# Point defects in crystals that contain silicon: calculated density of states near the Fermi level and maximum shift of a host atom

The density of states near the Fermi level and maximum shift of a host atom given here for 11 point defects in crystals that contain silicon are results of PBEsol calculations run in the unnamed code.

| crystal | crystal structure | defect | DOS within 0.4 eV of the Fermi level (states/eV per atom) | max. shift of a host atom (Å) |
|---|---|---|---|---|
| Si5Ge5SnC | Pm | Ge interstitial, cell of 25 atoms | 0.13 | 0.788 |
| BaSi2 | CdI2 type | Ba-on-Si antisite, cell of 54 atoms | 0.39 | 0.431 |
| Si2GeC | P-4m2 | C-on-Ge antisite, cell of 32 atoms | 0.17 | 0.355 |
| HfTiSi4 | C2/m | O interstitial, cell of 37 atoms | 0.29 | 0.272 |
| Ni7PdSi4Ge4 | Pm | Ni vacancy (site 1 of 5), cell of 31 atoms | 0.31 | 0.261 |
| TiSiGe | Fdd2 | H interstitial, cell of 37 atoms | 0.33 | 0.161 |
| ZrReSi | P-62m | Re vacancy, cell of 26 atoms | 0.38 | 0.155 |
| TiTaSi4 | F222 | Si vacancy (10-fold site), cell of 35 atoms | 0.33 | 0.137 |
| Cu2SiTe3 | Imm2 | Cu-on-Si antisite, cell of 30 atoms | 0.33 | 0.079 |
| ZrTiSi2 | Pmc2_1 | Ti vacancy, cell of 31 atoms | 0.44 | 0.071 |
| Co3NiSi8 | Cmmm | Co-on-Si antisite (next to 2 Co and 2 Ni), cell of 24 atoms | 0.41 | 0.043 |

Of all entries, the Ge interstitial in Si5Ge5SnC has the largest maximum shift of a host atom (0.788 Å) and the Co-on-Si antisite in Co3NiSi8 the smallest maximum shift of a host atom (0.043 Å). Crystals with a larger maximum shift of a host atom tend to have a lower density of states near the Fermi level. The Ba-on-Si antisite in BaSi2 and the Ni vacancy in Ni7PdSi4Ge4 are one exception to this tendency: the Ba-on-Si antisite in BaSi2 has the larger maximum shift of a host atom (0.431 Å against 0.261 Å), yet its density of states near the Fermi level is higher (0.39 states/eV per atom against 0.31 states/eV per atom).